We calculated the distance to the site's neighbours, maximum gap near the Fermi level and substitution energy for 10 bismuth-doped crystals that contain germanium, using PBEsol in GPAW, and collected the results in the table that follows.

```
crystal,crystal structure,defect,mean distance to neighbours (Å),max. gap near the Fermi level (eV),substitution energy (eV)
TiGeO3,–,"Bi-doped, sheet, cell of 30 atoms",2.085,1.638,1.31
GeSnO4,Cmmm,"Bi-doped, cell of 24 atoms",2.164,0.504,2.85
Ge2SiN4,Imma,"Bi-doped, cell of 28 atoms",2.204,0.864,5.62
Si9Ge,I-4,"Bi-doped, cell of 40 atoms",2.652,0.353,1.37
SiGe,zinc blende,"Bi-doped, cell of 32 atoms",2.655,0.327,1.28
Si3Ge,P-4m2,"Bi-doped, cell of 32 atoms",2.671,0.270,1.33
Si3GeSn,Cm,"Bi-doped, cell of 30 atoms",2.686,0.332,1.08
Si4Ge5Sn,Cm,"Bi-doped, cell of 30 atoms",2.728,0.243,1.09
CsGeBr3,R3m,"Bi-doped, cell of 35 atoms",2.852,0.375,0.79
Ca4SiGe,P4/mmm,"Bi-doped, cell of 24 atoms",3.249,0.409,-0.58
```

If you sort by substitution energy, the distances to the site's neighbours tend to drop as you go, so a higher substitution energy mostly goes with a smaller distance to the site's neighbours. An exception is Bi-doped Ge2SiN4: its substitution energy is higher than that of Bi-doped TiGeO3 (5.62 eV against 1.31 eV), yet its distance to the site's neighbours is larger (2.204 Å against 2.085 Å). Here the defects carry no charge, and their energies assume atoms are exchanged with the pure elements.